The table below lists 10 crystals with the fcc structure with their density and lattice parameter a, all calculated with PET-OMat-S in UPET.

```json
[
  {"crystal": "Cu", "density (g/cm³)": 8.96, "a (Å)": 3.6121},
  {"crystal": "Re", "density (g/cm³)": 20.47, "a (Å)": 3.9242},
  {"crystal": "Pd", "density (g/cm³)": 11.53, "a (Å)": 3.9432},
  {"crystal": "Nb", "density (g/cm³)": 8.14, "a (Å)": 4.2317},
  {"crystal": "Li", "density (g/cm³)": 0.57, "a (Å)": 4.3150},
  {"crystal": "Sc", "density (g/cm³)": 3.03, "a (Å)": 4.6203},
  {"crystal": "In", "density (g/cm³)": 6.93, "a (Å)": 4.7927},
  {"crystal": "Ca", "density (g/cm³)": 1.58, "a (Å)": 5.5201},
  {"crystal": "Sr", "density (g/cm³)": 2.65, "a (Å)": 6.0318},
  {"crystal": "Rb", "density (g/cm³)": 1.55, "a (Å)": 7.1502}
]
```

- Looking at the lattice parameter a, Rb comes out on top with 7.1502 Å, and Cu comes last with 3.6121 Å.
- Broadly speaking, the crystals whose density is higher are the ones whose lattice parameter a is smaller.
- The trend does not hold for Sr and Li. The density is 2.65 g/cm³ for Sr and 0.57 g/cm³ for Li, while the lattice parameter a is 6.0318 Å for Sr, which is larger than the 4.3150 Å of Li.